Results for sheets that contain selenium: electron affinity and ionisation energy

The table that follows gives calculated values of electron affinity and ionisation energy for 8 sheets that contain selenium. All calculations were run in CP2K with rev-vdW-DF2. For the structures themselves, a prior relaxation with PBE+D3(BJ) was used.

```
crystal	form	electron affinity (eV)	ionisation energy (eV)
ZrHfTiSe6	single layer	5.4	5.495
Zr3HfSe8	3 layers	5.4	5.696
PtSnSe2S2	2 layers	4.9	5.468
SrSbSe3	single layer	4.8	6.147
As2Se3	3 layers	4.6	5.249
GaSe	4 layers	4.4	5.329
WMoSe4	single layer	3.7	5.236
WSe2	single layer	3.6	5.204
```

No crystal in the table exceeds SrSbSe3 in ionisation energy (6.147 eV), and none falls below WSe2 (5.204 eV). The table shows a general tendency for the electron affinity to rise with the ionisation energy, even if individual crystals depart from it. A comparison of SrSbSe3 with ZrHfTiSe6 runs the other way. With 6.147 eV against 5.495 eV, the ionisation energy of SrSbSe3 is higher, while its electron affinity, 4.8 eV against 5.4 eV, is smaller.